# The maximum gap near the Fermi level and maximum shift of a host atom of oxygen interstitials in crystals that contain sulfur

The following table holds the maximum gap near the Fermi level and maximum shift of a host atom of 17 oxygen interstitials in crystals that contain sulfur. Each value was obtained from a PBE+D3(BJ) calculation in VASP.

| crystal | crystal structure | defect | max. gap near the Fermi level (eV) | max. shift of a host atom (Å) |
|---|---|---|---|---|
| WMoSe2S2 | P-6m2 | O interstitial, cell of 25 atoms | 0.71 | 1.39 |
| Be3CS | P3m1 | O interstitial, −1.2% biaxial strain in the (0001) plane, cell of 36 atoms | 1.87 | 0.63 |
| ZrSnSeS3 | P3m1 | O interstitial, cell of 25 atoms | 0.58 | 2.10 |
| W2SeS3 | P3m1 | O interstitial, cell of 25 atoms | 0.66 | 1.41 |
| ZrHfSeS3 | P3m1 | O interstitial, cell of 25 atoms | 0.44 | 0.98 |
| TiSn3Se3S5 | P3m1 | O interstitial, cell of 37 atoms | 0.49 | 1.22 |
| SeS | P2 | O interstitial, cell of 25 atoms | 0.85 | 0.45 |
| W3MoSe6S2 | P3m1 | O interstitial, cell of 37 atoms | 0.61 | 1.56 |
| WMoS4 | R3m | O interstitial, cell of 25 atoms | 0.53 | 0.46 |
| WS2 | P6_3/mmc | O interstitial, +2% biaxial strain in the (0001) plane, cell of 25 atoms | 0.51 | 0.30 |
| W2Se3S | P3m1 | O interstitial, cell of 25 atoms | 0.70 | 0.10 |
| ZrHfS4 | P-3m1 | O interstitial, cell of 37 atoms | 0.53 | 0.91 |
| W2MoS6 | Cm | O interstitial, cell of 28 atoms | 0.82 | 0.80 |
| ZrSnSe2S2 | Pm | O interstitial, cell of 25 atoms | 0.30 | 1.32 |
| Sn4SeS7 | Cm | O interstitial, cell of 25 atoms | 0.60 | 0.40 |
| TiSnSeS3 | P3m1 | O interstitial, cell of 25 atoms | 0.24 | 0.79 |
| Mo2SeS3 | P3m1 | O interstitial, cell of 25 atoms | 0.38 | 1.51 |

The maximum shift of a host atom and the maximum gap near the Fermi level show no clear relation in this table. Of all crystals in the table, the O interstitial in Be3CS has the largest maximum gap near the Fermi level, at 1.87 eV. The smallest maximum gap near the Fermi level belongs to the O interstitial in TiSnSeS3, at 0.24 eV.